For 14 crystals of two elements, the formation energy, Fermi velocity and density of states near the Fermi level were calculated with TM using VASP, and the results are given below.

```
crystal               formation energy (eV/atom)  mean Fermi velocity (×10⁵ m/s)  DOS within 0.2 eV of the Fermi level (states/eV per atom)
Al2Cu (antifluorite)                      -0.089                            11.3                                                      0.280
PtAs (NiAs type)                          -0.212                             6.3                                                      0.500
MnZn2 (P4/mmm)                             0.279                             4.5                                                      0.671
CoCu (CsCl type)                           0.275                             3.4                                                      0.870
LiO (zinc blende)                         -0.760                             1.7                                                      1.841
BP (WC type)                               0.810                            14.6                                                      0.300
NbPt (Pmma)                               -0.637                             4.1                                                      0.843
TaIr3 (Cu3Au type)                        -0.684                             6.2                                                      0.339
AlMo3 (Fm-3m)                              0.001                             4.4                                                      0.835
Nb2W (I4/mmm)                             -0.032                             5.3                                                      0.985
ScB2 (P6/mmm)                             -0.884                             6.2                                                      0.301
HfBe2 (P6/mmm)                            -0.187                             5.2                                                      0.520
SnSb (rock salt)                          -0.069                            13.9                                                      0.410
TaRh3 (Cu3Au type)                        -0.605                             5.3                                                      0.510
```

The data give no sign of a clear connection between Fermi velocity and formation energy.